A table of shear modulus, Poisson's ratio and bulk modulus for crystals of space group C2/m that contain selenium

What the table holds is the shear modulus, Poisson's ratio and bulk modulus of 20 crystals of space group C2/m that contain selenium, and every value comes from a PBEsol calculation run in the unnamed code.

\begin{tabular}{lrrr}
\hline
crystal & shear modulus (GPa) & Poisson's ratio & bulk modulus (GPa) \\
\hline
InCuSe2 & 24 & 0.349 & 70 \\
Mg6TeSe5 & 41 & 0.225 & 61 \\
Bi8TeSe3O8 & 36 & 0.313 & 85 \\
GeSn2Se4 & 16 & 0.346 & 47 \\
AlWSe4 & 38 & 0.251 & 64 \\
Ti2FeSe2S2 & 82 & 0.217 & 118 \\
La2SeNF & 30 & 0.293 & 63 \\
Y2Si2Se7 & 17 & 0.314 & 40 \\
HfCu2Se3 & 26 & 0.298 & 56 \\
Sn6Te5Se & 29 & 0.246 & 48 \\
Sc2Se3 & 27 & 0.292 & 57 \\
HgSn5Se6 & 18 & 0.356 & 57 \\
GeSn2Te2Se2 & 13 & 0.375 & 49 \\
Zn6Se5S & 40 & 0.296 & 84 \\
Mg6Se5S & 46 & 0.221 & 67 \\
BaW2Se6 & 15 & 0.335 & 40 \\
Ba5SeS4 & 25 & 0.264 & 45 \\
GeSn5Se6 & 33 & 0.256 & 57 \\
LiAsSe2 & 19 & 0.238 & 30 \\
MgVSe2 & 42 & 0.267 & 77 \\
\hline
\end{tabular}

On the whole, shear modulus and Poisson's ratio pull in opposite directions, in the sense that crystals whose shear modulus is higher mostly have a lower Poisson's ratio. One exception is Bi8TeSe3O8 against LiAsSe2: Bi8TeSe3O8 has the higher shear modulus (36 GPa against 19 GPa), yet its Poisson's ratio is higher, 0.313 against 0.238. Nothing in the table has a Poisson's ratio above that of GeSn2Te2Se2, 0.375, or below that of Ti2FeSe2S2, 0.217.